For 9 crystals of space group Im-3m that contain rhodium, we report the lattice parameter a and density as obtained from calculations with r2SCAN, run in VASP. The mean atomic mass listed here follows from the formula and is therefore independent of the calculations.

```
crystal     a (Å)  density (g/cm³)  mean atomic mass (u)
Al4Ni3Rh   5.8024              6.6                  48.4
Al4Co3Rh   5.7392              6.8                  48.5
Mg4Au3Rh   6.4306              9.9                  98.9
TiV3Rh12   7.5805             10.9                  89.7
NbV3Rh12   7.6064             11.2                  92.5
V3Rh12Sb   7.6335             11.3                  94.3
VRh12Sb3   7.7844             11.6                 103.2
TaNb3Rh12  7.7383             12.1                 105.9
Ta3NbRh12  7.7386             13.4                 116.9
```

Across the table, crystals with a larger lattice parameter a tend to have a higher density as well, although the trend is not strict. Set against Al4Co3Rh, Al4Ni3Rh breaks the pattern: with 5.8024 Å its lattice parameter a is larger than the 5.7392 Å of Al4Co3Rh, but with 6.6 g/cm³ its density is lower than the 6.8 g/cm³ of Al4Co3Rh. For the 4 crystals that contain vanadium, the mean lattice parameter a comes to 7.6512 Å, against 6.6898 Å for the other entries. The lattice parameter a is largest for VRh12Sb3, with 7.7844 Å, and smallest for Al4Co3Rh, with 5.7392 Å.